Here you will find calculated values of the band gap, density of states near the Fermi level and volume per atom for 13 crystals that contain sulfur. The calculations were done with LDA in GPAW. The mean atomic mass needs no calculation. It is given by the formula of each crystal.

| crystal | band gap (eV) | DOS within 0.2 eV of the Fermi level (states/eV per atom) | mean atomic mass (u) | volume per atom (Å³) |
|---|---|---|---|---|
| ReSeS (P-6m2) | 0.00 | 0.8 | 99 | 17.36 |
| Pt3PbS4 (Pmmm) | 0.00 | 0.4 | 115 | 20.22 |
| TiS (NiAs type) | 0.00 | 0.6 | 40 | 13.98 |
| PtSnS4 (P2/m) | 0.00 | 0.1 | 74 | 19.41 |
| NbS2 (R3m) | 0.00 | 0.8 | 52 | 18.01 |
| NbWS4 (P-6m2) | 0.00 | 0.4 | 67 | 17.59 |
| Hg2TeS (R3m) | 0.00 | 0.1 | 140 | 28.81 |
| Pt3SnS4 (Pmmm) | 0.00 | 0.2 | 104 | 19.55 |
| TaS2 (R3m) | 0.00 | 0.7 | 82 | 18.14 |
| Ga2Ge2S5 (P-3m1) | 0.00 | 0.1 | 49 | 18.22 |
| TiS2 (CdI2 type) | 0.00 | 0.2 | 37 | 17.21 |
| Ge2Se3S (P3m1) | 0.00 | 0.2 | 69 | 20.74 |
| RuS2 (P6_3/mmc) | 0.00 | 0.9 | 55 | 16.54 |

Hg2TeS has the largest volume per atom in this set, 28.81 Å³, while TiS has the smallest, 13.98 Å³. Crystals with a higher mean atomic mass mostly have a larger volume per atom as well, though not in every case. ReSeS and Ga2Ge2S5 go against this tendency. The mean atomic mass of ReSeS (99 u) is higher than that of Ga2Ge2S5 (49 u), yet its volume per atom (17.36 Å³) is smaller than the volume per atom of Ga2Ge2S5 (18.22 Å³).